Calculated minimum direct gaps for crystals that contain niobium

For 13 crystals that contain niobium, the table gives the minimum direct gaps as calculated with r2SCAN in GPAW 26.7.0. The calculations start from crystal structures that PBEsol has already relaxed. The column of mean atomic mass needs no calculation. We read it off the formula. Such calculations say nothing about whether each crystal can be made. Some of the crystals listed exist only on paper.

```
crystal            mean atomic mass (u)  minimum direct gap (eV)
KNbO3 (Amm2)                         36                    3.263
NbInC2 (P6_3mc)                      58                    1.170
NbN (I4_1md)                         53                    0.866
TaNbO5 (Pmc2_1)                      51                    3.137
YNbO4 (Cmmm)                         41                    2.932
TaNbO5 (Pm)                          51                    2.879
LuNbO4 (I4_1/amd)                    55                    4.481
Li2TaNbO6 (Amm2)                     38                    3.952
Nb2PbO6 (R3)                         54                    3.159
NbCu3Se4 (P-43m)                     75                    1.964
Na2TaNbO6 (Pm)                       42                    2.863
NbAsO4 (Cmmm)                        39                    0.723
KBaNbSnO6 (F-43m)                    48                    3.878
```

Of all entries, LuNbO4 shows the largest minimum direct gap (4.481 eV), while NbAsO4 shows the smallest minimum direct gap (0.723 eV). Knowing the mean atomic mass of a crystal in this table tells us little about its minimum direct gap. If we take the 10 crystals that contain oxygen, their minimum direct gap averages 3.127 eV. The rest average 1.333 eV.